# Band gaps for crystals of space group P-4m2

For a first look at crystals of space group P-4m2, the table shows the band gaps of 14 of them, as calculated with PBEsol+D3(BJ) in GPAW. The crystal structures themselves come from an earlier relaxation with PBE, a separate method. The mean atomic mass is worked out from the formula, not from the calculations.

```
crystal      band gap (eV)  mean atomic mass (u)
GaAlN2               2.661                 31.18
Mg4Te3S              1.980                 64.01
AlInP2               1.508                 50.94
GaAlAs2              0.826                 61.64
Zn2TeSe              0.761                 84.33
GaInP2               0.717                 61.62
Cd4Te3S              0.399                108.06
GaAlSb2              0.358                 85.06
RbCd2Hg2As3          0.000                117.03
GaInAs2              0.000                 83.60
Hg2TeSe              0.000                151.94
Hg4Te3S              0.000                152.15
InAuP2               0.000                 93.43
ZnCdO2               0.000                 52.45
```

The crystals that contain aluminium, 4 in all, have a mean band gap of 1.338 eV, while the other crystals have a mean of 0.386 eV. As a general tendency, the mean atomic mass is lower where the band gap is larger. Zn2TeSe and ZnCdO2 go against this. With 0.761 eV, Zn2TeSe has the larger band gap (for ZnCdO2 it is 0.000 eV), but the mean atomic mass of Zn2TeSe, 84.33 u, is higher than that of ZnCdO2, 52.45 u.